# Computed longitudinal speed of sound, minimum direct gap and Young's modulus for crystals that contain aluminium

These are calculated values, not measured ones: longitudinal speed of sound, minimum direct gap and Young's modulus for 16 crystals that contain aluminium, computed with PBEsol using VASP.

\begin{tabular}{lrrrr}
\hline
crystal & structure & longitudinal speed of sound (km/s) & minimum direct gap (eV) & Young's modulus (GPa) \\
\hline
AlAsO4 & I-4 & 4.0 & 4.38 & 41 \\
Al2S3 & Cc & 5.3 & 2.87 & 58 \\
AlGaS5 & I-4 & 4.7 & 2.15 & 65 \\
Al4InSb4P & I-4 & 4.7 & 1.30 & 76 \\
AlIn2As3 & P3m1 & 4.5 & 0.17 & 78 \\
AlGaIn2S6 & P-6m2 & 5.4 & 0.38 & 80 \\
AlIn2As2P & Cm & 4.8 & 0.61 & 83 \\
AlIn3P4 & Pmm2 & 5.3 & 1.08 & 91 \\
Al8SbAs7 & Pm & 5.6 & 1.17 & 93 \\
Al3As2P & Cmc2\_1 & 6.3 & 1.90 & 102 \\
YAl2InN4 & P-42m & 6.8 & 1.85 & 148 \\
Mg3Al2O6 & R3m & 8.6 & 3.64 & 148 \\
AlB2As3 & Imm2 & 6.8 & 0.64 & 187 \\
ScAlO3 & cubic perovskite & 9.8 & 2.26 & 344 \\
Sc2AlN3 & Immm & 10.1 & 1.51 & 386 \\
Sc3AlN4 & Pmmm & 10.1 & 0.17 & 393 \\
\hline
\end{tabular}

There is a tendency for the Young's modulus to be higher where the longitudinal speed of sound is higher. An exception to this is Al2S3 compared with AlIn2As3. Its longitudinal speed of sound is higher (5.3 km/s against 4.5 km/s), and still its Young's modulus (58 GPa) is lower than that of AlIn2As3 (78 GPa). The 3 crystals that contain scandium have a mean longitudinal speed of sound of 10.0 km/s, against 5.6 km/s for the rest.